Here are the band gap and surface energy of 12 films with (110) faces that contain zinc. None of these values is taken from experiment: each comes from my own r2SCAN calculation in GPAW.

| crystal | crystal structure | film | band gap (eV) | surface energy (J/m²) |
|---|---|---|---|---|
| ZnF2(110) | rutile | 13.6 Å | 3.74 | 0.56 |
| ZnS(110) | zinc blende | 3.8 Å | 3.34 | 0.44 |
| V2Zn2O7(110) | C2/m | 5.0 Å | 2.81 | 0.48 |
| ZnSe(110) | zinc blende | 6.0 Å | 2.46 | 0.46 |
| ZnTe(110) | zinc blende | 13.1 Å | 2.17 | 0.32 |
| ZnO(110) | zinc blende | 9.7 Å | 1.54 | 1.15 |
| ZnSiP2(110) | I-42d | 9.5 Å | 1.21 | 0.98 |
| ZnSnAs2(110) | I-42d | 10.3 Å | 0.57 | 0.68 |
| ZnSnSb2(110) | I-42d | 8.9 Å | 0.24 | 0.54 |
| ScZn(110) | CsCl type | 14.0 Å | 0.00 | 1.47 |
| ZnRu2Ge(110) | P4/mmm | 6.3 Å | 0.00 | 1.70 |
| ZnNi(110) | P4/mmm | 9.4 Å | 0.00 | 1.87 |

The surface energy is highest for ZnNi(110), with 1.87 J/m², and lowest for ZnTe(110), with 0.32 J/m². Crystals with a higher surface energy mostly have a smaller band gap. The tendency does not hold for ZnF2(110) and ZnTe(110): although the surface energy of ZnF2(110) (0.56 J/m²) is higher than that of ZnTe(110) (0.32 J/m²), the band gap of ZnF2(110) (3.74 eV) is larger than that of ZnTe(110) (2.17 eV).